## Formation energy, band gap, volume per atom and effective electron mass across crystals of space group P1

What follows are the calculated formation energy, band gap, volume per atom and effective electron mass of 18 crystals of space group P1. The method was PBEsol, and the program was VASP.

| crystal | formation energy (eV/atom) | band gap (eV) | volume per atom (Å³) | electron mass (mₑ) |
|---|---|---|---|---|
| AlAgSiTe3Se | −0.258 | 1.2 | 28.2 | 0.464 |
| Sn4Se5S3 | −0.282 | 1.2 | 29.4 | 0.202 |
| Ga6As3PN2 | −0.321 | 0.9 | 17.7 | 0.087 |
| Zn12Te10SeS | −0.441 | 1.1 | 26.6 | 0.089 |
| Al4Cu4Te3SeS4 | −0.557 | 1.1 | 21.5 | 0.163 |
| MgZnIn2Si2N6 | −0.733 | 1.8 | 11.9 | 0.250 |
| MgZnCd2Se4 | −0.736 | 1.0 | 26.2 | 0.093 |
| Li4SiGeS6 | −0.994 | 2.6 | 19.5 | 1.235 |
| MgZn3Si4N8 | −1.030 | 3.4 | 10.4 | 0.341 |
| YAlGaN3 | −1.232 | 2.3 | 12.7 | 0.632 |
| MgZnSn6O8 | −1.449 | 0.9 | 17.1 | 0.462 |
| Ba2PbAs2O8 | −2.041 | 3.5 | 15.5 | 0.391 |
| BaSr3Sn4O8 | −2.104 | 1.6 | 17.6 | 0.698 |
| ZrSi3Sn2O12 | −2.427 | 2.4 | 14.8 | 0.632 |
| Al3InP2O10 | −2.551 | 3.6 | 10.3 | 1.656 |
| ScAlGa2O6 | −2.612 | 3.0 | 10.8 | 0.346 |
| HfSi2GeO8 | −2.701 | 3.9 | 10.0 | 1.955 |
| ZrTi3O8 | −3.228 | 2.5 | 10.2 | 2.278 |

Of all the crystals here, ZrTi3O8 has the largest effective electron mass, at 2.278 mₑ. Ga6As3PN2 has the smallest, at 0.087 mₑ. Look down the table, and a pattern appears. A larger effective electron mass generally goes with a lower formation energy. Li4SiGeS6 and ScAlGa2O6 go against this tendency. Li4SiGeS6 has the larger effective electron mass, 1.235 mₑ against 0.346 mₑ. Yet its formation energy is higher, −0.994 eV/atom against −2.612 eV/atom.